The band gaps of crystals that contain tin

For 11 crystals that contain tin we have calculated the band gaps with revPBE+D3(BJ), using GPAW, and the results are collected in the following table. All crystal structures were first relaxed with a different method, namely PBEsol, and then used in these calculations. Unlike the other columns, the mean atomic mass is not calculated but follows from the formula alone.

| crystal | structure | band gap (eV) | mean atomic mass (u) |
|---|---|---|---|
| SiGeSn2O8 | P-4m2 | 2.57 | 38.84 |
| Si3Ge2SnN8 | C2 | 2.37 | 32.88 |
| SnSiO4 | Pmn2_1 | 2.13 | 35.13 |
| SiGeSn2O8 | Pm | 1.61 | 38.84 |
| Zn4SiSnO8 | C2/m | 1.47 | 38.31 |
| GeSnO4 | Pmn2_1 | 1.10 | 42.56 |
| Cd4SiSnO8 | C2/m | 0.48 | 51.74 |
| ZnHgSnTe3 | Imm2 | 0.27 | 127.91 |
| Ca2AgSn | Amm2 | 0.00 | 76.68 |
| In3Ag5Sn4 | Pmm2 | 0.00 | 113.22 |
| GaAu4Sn | R3 | 0.00 | 162.72 |

For SiGeSn2O8 (P-4m2) the mean atomic mass is 38.84 u, for Zn4SiSnO8 it is 38.31 u, hardly different. The band gap of the two, 2.57 eV and 1.47 eV, differs clearly. On the whole, the band gap is smaller where the mean atomic mass is higher. This is a tendency, not a strict law. SiGeSn2O8 (P-4m2) is an exception: its mean atomic mass is higher than that of SnSiO4 (38.84 u against 35.13 u), yet its band gap is larger, 2.57 eV against 2.13 eV. The comparison of ZnHgSnTe3 with Ca2AgSn likewise runs against the trend. The mean atomic mass of ZnHgSnTe3 is higher (127.91 u versus 76.68 u), but its band gap of 0.27 eV is larger than the 0.00 eV of Ca2AgSn. The 6 crystals that contain silicon have a mean band gap of 1.77 eV, the others one of 0.27 eV. The band gaps here come from revPBE+D3(BJ), which usually gives values smaller than measured ones.